## Calculated band gap and lattice parameter c of crystals of space group P4/mmm that contain fluorine

For 11 crystals of space group P4/mmm that contain fluorine, I calculated the band gap and lattice parameter c with LDA, using CP2K. The values are collected below.

```
crystal     band gap (eV)   c (Å)
HgSnF6              0.000   8.845
K2CdCl2F2           3.166   8.665
HgGeF6              0.000   8.613
Al2InF9             4.197  11.204
Rb2CdCl2F2          3.188   8.686
Na2CdCl2F2          2.639   8.459
HgPbF6              0.000   8.739
ZnCd2Br4F2          1.161   7.985
HgSiF6              0.000   8.619
MgSiF6              1.258   7.698
Cs2CdCl2F2          3.190   8.631
```

I see no clear relation between the band gap and the lattice parameter c in this table. Along Na2CdCl2F2 2.639 eV, K2CdCl2F2 3.166 eV, Rb2CdCl2F2 3.188 eV, Cs2CdCl2F2 3.190 eV, where a single element moves down its group, each step gives a larger band gap. For the 4 crystals that contain mercury, the band gap averages 0.000 eV. The remaining crystals average 2.686 eV.